Films that contain silicon: density of states near the Fermi level, mean nearest-neighbour distance and surface energy

This table lists 14 films that contain silicon with their density of states near the Fermi level, mean nearest-neighbour distance and surface energy. All values were calculated with PBEsol in Quantum ESPRESSO 7.5.

| crystal | crystal structure | film | DOS within 0.2 eV of the Fermi level (states/eV per atom) | mean nearest-neighbour distance (Å) | surface energy (J/m²) |
|---|---|---|---|---|---|
| Ti3Co2NiSi3(110) | Amm2 | 5.2 Å | 0.956 | 2.29 | 2.9 |
| NiIrSi2(100) | Pmn2_1 | 5.2 Å | 0.437 | 2.29 | 2.2 |
| CoNiSi(010) | Pnma | 3.6 Å | 1.433 | 2.30 | 2.5 |
| NbSi2(0001) | P6_422 | 11.0 Å | 0.750 | 2.57 | 2.5 |
| Mn3Si(110) | Fm-3m | 7.9 Å | 1.116 | 2.38 | 3.0 |
| NiSi(001) | Pmmn | 18.7 Å | 0.355 | 2.33 | 2.1 |
| Co2NiSi6(100) | Immm | 3.8 Å | 0.532 | 2.28 | 1.8 |
| YRu2Si2(100) | I4/mmm | 4.1 Å | 0.983 | 2.45 | 2.4 |
| LaNiPtSi2(100) | I4mm | 4.2 Å | 1.004 | 2.47 | 1.6 |
| TiSi(100) | Pnma | 9.7 Å | 0.561 | 2.44 | 2.6 |
| BaSi2(11-20) | P6/mmm | 10.3 Å | 0.325 | 2.72 | 0.5 |
| ScSi(001) | Cmcm | 7.3 Å | 0.652 | 2.55 | 1.6 |
| NiPtSiGe(110) | P4mm | 7.0 Å | 0.326 | 2.41 | 0.9 |
| NiSi2(111) | fluorite | 15.6 Å | 0.328 | 2.32 | 1.2 |

Crystals with a higher surface energy mostly have a higher density of states near the Fermi level as well, though the rule does not hold for every pair. For TiSi(100) and LaNiPtSi2(100) the tendency is reversed: surface energy 2.6 J/m² against 1.6 J/m², density of states near the Fermi level 0.561 states/eV per atom against 1.004 states/eV per atom, so TiSi(100) has the higher surface energy but the lower density of states near the Fermi level. Of the entries, 3 contain cobalt. Their mean density of states near the Fermi level is 0.974 states/eV per atom, while the remaining crystals average 0.622 states/eV per atom.